All values in the table are calculated results: the lattice parameter c, formation energy and density of 6 crystals of space group Pm that contain oxygen, obtained with PBE in ABINIT.

| crystal | c (Å) | formation energy (eV/atom) | density (g/cm³) |
|---|---|---|---|
| WSi2GeO8 | 9.024 | -2.090 | 6.62 |
| MgCdPb2O4 | 8.331 | -1.350 | 6.48 |
| Si2GeSnO8 | 8.967 | -1.979 | 5.48 |
| ZrSi2GeO8 | 9.042 | -2.397 | 4.99 |
| MgCdGe2O4 | 7.796 | -1.368 | 3.96 |
| Li8Ge2SO7 | 5.805 | -1.822 | 2.91 |

Most of the time, the crystals whose lattice parameter c is larger are the ones whose formation energy is lower. This does not hold for MgCdPb2O4 and Li8Ge2SO7, though: the lattice parameter c of MgCdPb2O4 is larger (8.331 Å compared with 5.805 Å), yet its formation energy is higher than that of Li8Ge2SO7 (-1.350 eV/atom compared with -1.822 eV/atom). For the 3 crystals in the table that contain silicon, the mean lattice parameter c comes to 9.011 Å. For all the others it is 7.311 Å.